# Gap between filled and empty levels and maximum atomic spin moment of point defects in crystals that contain silicon

For 8 point defects in crystals that contain silicon, we calculated the gap between filled and empty levels and maximum atomic spin moment with LDA as implemented in SIESTA. Before these calculations, the structures were relaxed with PBEsol, which is a different method.

```json
[
  {"crystal": "MgSiN2", "crystal structure": "Pna2_1", "defect": "Si vacancy, cell of 31 atoms", "gap between filled and empty levels (eV)": 0.00, "max. spin moment of an atom (μB)": 0.80},
  {"crystal": "SiO2", "crystal structure": "P1", "defect": "Si vacancy (site 3 of 4), cell of 23 atoms", "gap between filled and empty levels (eV)": 0.17, "max. spin moment of an atom (μB)": 0.68},
  {"crystal": "SnSiO4", "crystal structure": "Cmmm", "defect": "Si vacancy, +2% biaxial strain in the (001) plane, cell of 23 atoms", "gap between filled and empty levels (eV)": 0.00, "max. spin moment of an atom (μB)": 0.58},
  {"crystal": "Si3N4", "crystal structure": "P31c", "defect": "C-doped, cell of 28 atoms", "gap between filled and empty levels (eV)": 0.65, "max. spin moment of an atom (μB)": 0.55},
  {"crystal": "Si2GeN4", "crystal structure": "P2_1/m", "defect": "C-doped, cell of 28 atoms", "gap between filled and empty levels (eV)": 0.19, "max. spin moment of an atom (μB)": 0.51},
  {"crystal": "HfSi5N8", "crystal structure": "I-4", "defect": "N interstitial, cell of 29 atoms", "gap between filled and empty levels (eV)": 0.04, "max. spin moment of an atom (μB)": 0.34},
  {"crystal": "SiGe", "crystal structure": "P3m1", "defect": "Ge vacancy (site 1 of 3), +1.5% biaxial strain in the (0001) plane, cell of 23 atoms", "gap between filled and empty levels (eV)": 0.00, "max. spin moment of an atom (μB)": 0.00},
  {"crystal": "Mg4Si2GeSnN8", "crystal structure": "P1", "defect": "Mg-on-Si antisite (site 2 of 2), cell of 32 atoms", "gap between filled and empty levels (eV)": 0.00, "max. spin moment of an atom (μB)": 0.00}
]
```

We find no clear link between the gap between filled and empty levels and the maximum atomic spin moment in this set.